Data on change in volume per atom and distance to the site's neighbours for silicon-doped crystals

Listed below are 13 silicon-doped crystals with their change in volume per atom and distance to the site's neighbours, as obtained from GFN1-xTB calculations in tblite.

```
crystal      crystal structure                                                                defect  change in volume (%)  mean distance to neighbours (Å)
TiN                  rock salt                                            Si-doped, cell of 54 atoms                −2.131                           1.9392
WS2                   P6_3/mmc                                            Si-doped, cell of 24 atoms                 1.326                           2.3053
Al3Ga3As4P2               P3m1                                            Si-doped, cell of 36 atoms                 0.587                           2.3270
Al4Ga4As5P3                 Pm                                            Si-doped, cell of 32 atoms                 0.101                           2.3344
Al2Ga2InAs5                R3m                                            Si-doped, cell of 30 atoms                −0.118                           2.3559
Al3Ga4As7                   Cm                                            Si-doped, cell of 28 atoms                 0.723                           2.3597
GaAl3As4                  Amm2                                            Si-doped, cell of 64 atoms                 0.256                           2.3663
Ga3AlAs4                  Pmm2                                            Si-doped, cell of 32 atoms                 0.424                           2.3707
Ga6SbAs5                  P3m1                                            Si-doped, cell of 36 atoms                 0.135                           2.3879
Ga5SbAs4                   R3m                                            Si-doped, cell of 30 atoms                −0.125                           2.3954
GaInP2                     R3m  Si-doped, +1.5% biaxial strain in the (0001) plane, cell of 28 atoms                 0.537                           2.5289
Ga3In3As4P2                 Pm                                            Si-doped, cell of 24 atoms                 0.139                           2.5547
Rh                         fcc                                            Si-doped, cell of 27 atoms                −0.044                           2.6545
```

No clear relation between distance to the site's neighbours and change in volume per atom is seen in this table. Si-doped TiN has the smallest change in volume per atom in the table, at −2.131 %. The largest change in volume per atom, 1.326 %, is found for Si-doped WS2.